The table lists the net spin moments per atom of 8 crystals that contain sulfur, calculated with PBEsol in SIESTA. All structures had been relaxed with PBE+D3(BJ) prior to the calculations reported here. The mean atomic mass is not a calculated result but follows directly from the chemical formula.

| crystal | structure | mean atomic mass (u) | net moment per atom (μB) |
|---|---|---|---|
| VSn2Se4S2 | C2/m | 74.26 | 0.12 |
| VSn2Se2S4 | P3m1 | 63.84 | 0.11 |
| V2Se3S | P3m1 | 61.81 | 0.27 |
| NbReMo2S8 | P-6m2 | 60.62 | 0.03 |
| VWS4 | P-6m2 | 60.50 | 0.07 |
| ZrHfVS6 | P3m1 | 57.00 | 0.12 |
| VMo3S8 | P-6m2 | 49.61 | 0.06 |
| VMoS4 | P-6m2 | 45.86 | 0.12 |

The net spin moment per atom ranges from 0.03 μB for NbReMo2S8 to 0.27 μB for V2Se3S. In these crystals, the net spin moment per atom and the mean atomic mass do not appear to be related in any clear way. The mean net spin moment per atom is 0.17 μB for the 3 crystals that contain selenium and 0.08 μB for all other crystals in the table.